**Mean nearest-neighbour distance and density across elemental crystals**

The table below covers 7 elemental crystals. The mean nearest-neighbour distance and density in it were calculated with vdW-DF3-opt1, using Quantum ESPRESSO.

```
crystal	mean nearest-neighbour distance (Å)	density (g/cm³)
Ir (I4/mmm)	2.653	21.753
Ta (hcp)	2.872	16.474
As (R-3m)	2.532	5.801
Ti (hcp)	2.841	4.751
P (P4_2/mnm)	2.101	2.961
Si (P6_3/mmc)	2.356	2.305
N (P4_2/mnm)	1.108	1.219
```

The density spans from 1.219 g/cm³ for N up to 21.753 g/cm³ for Ir. So density and mean nearest-neighbour distance tend to rise together, and a higher density generally means a larger mean nearest-neighbour distance. Not every crystal fits, though. Ir has a density of 21.753 g/cm³ against 16.474 g/cm³ for Ta, but its mean nearest-neighbour distance, at 2.653 Å, is smaller than the 2.872 Å of Ta.